Below are the volume per atom and density of 10 crystals that contain molybdenum. The calculations used CHGNet 0.3.0 as implemented in the chgnet package.

| crystal | volume per atom (Å³) | density (g/cm³) |
|---|---|---|
| Ti4CrMoN6 (C2/m) | 9.58 | 6.12 |
| W3Mo5N8 (P-3m1) | 10.31 | 11.51 |
| W4Mo3N7 (P-6m2) | 10.35 | 12.85 |
| W2MoN3 (I4/mmm) | 10.57 | 13.24 |
| Hf2TiMoO8 (Cm) | 13.99 | 6.22 |
| Na2MoO4 (spinel) | 14.11 | 3.46 |
| Ru3Mo (Cu3Au type) | 14.39 | 11.51 |
| W3MoSi5Ge3 (Cm) | 14.51 | 9.59 |
| Zn3Mo (P6_3/mmc) | 14.58 | 8.32 |
| WMo (CsCl type) | 16.04 | 14.48 |

WMo has the largest volume per atom in the table, 16.04 Å³, and Ti4CrMoN6 has the smallest volume per atom, 9.58 Å³. Knowing the density of a crystal in this table tells little about its volume per atom. To get the density, divide the mean atomic mass in u by the volume per atom in Å³ and multiply by 1.6605. The result is in g/cm³. The 4 crystals that contain nitrogen have a mean volume per atom of 10.20 Å³, the others a mean of 14.60 Å³. Ti4CrMoN6 and Hf2TiMoO8 have nearly the same density, 6.12 g/cm³ and 6.22 g/cm³, but clearly different volumes per atom: 9.58 Å³ and 13.99 Å³.

These results say nothing about whether each crystal can actually be made, and some are known only from calculations.